Calculated density, formation energy and volume per atom of crystals of space group P31m that contain nitrogen

Listed below are density, formation energy and volume per atom for 16 crystals of space group P31m that contain nitrogen. None of the values is measured, since all come from PBEsol calculations in VASP.

| crystal | density (g/cm³) | formation energy (eV/atom) | volume per atom (Å³) |
|---|---|---|---|
| Sc2AlGa3P5N | 3.418 | -0.4796 | 20.0 |
| Al6As5N | 3.782 | -0.5205 | 20.1 |
| Al5GaAs2N4 | 4.057 | -0.7153 | 14.0 |
| Al9Ga2InN12 | 4.186 | -1.2196 | 11.0 |
| Al3Ga3As2PN3 | 4.402 | -0.3106 | 16.1 |
| Al3Ga3As5N | 4.668 | -0.4331 | 20.1 |
| Sc3AlIn2N6 | 4.774 | -1.1363 | 13.8 |
| Ga6As5N | 5.497 | -0.2801 | 20.3 |
| In6As5N | 5.835 | -0.1160 | 25.6 |
| In6Sb5N | 5.976 | 0.0094 | 30.4 |
| GaIn5As2N4 | 6.442 | 0.0675 | 18.3 |
| YSc3Ga3In2N9 | 6.474 | -0.8949 | 11.2 |
| GaIn5N6 | 6.838 | -0.1160 | 14.7 |
| Zr3Hf3C5N | 9.924 | -0.9809 | 12.3 |
| TaVCN | 10.815 | -0.7503 | 9.9 |
| Hf3W2MoC3N3 | 13.581 | -0.7408 | 11.0 |

Crystals with a larger volume per atom tend to have a higher formation energy. A counterexample is found in Al6As5N and GaIn5N6. With 20.1 Å³ against 14.7 Å³, Al6As5N has the larger volume per atom. With -0.5205 eV/atom against -0.1160 eV/atom, its formation energy is still lower than that of GaIn5N6. Ga6As5N likewise breaks the pattern relative to GaIn5As2N4. It has the larger volume per atom of the two, 20.3 Å³ compared with 18.3 Å³. Its formation energy is nonetheless lower, -0.2801 eV/atom compared with 0.0675 eV/atom.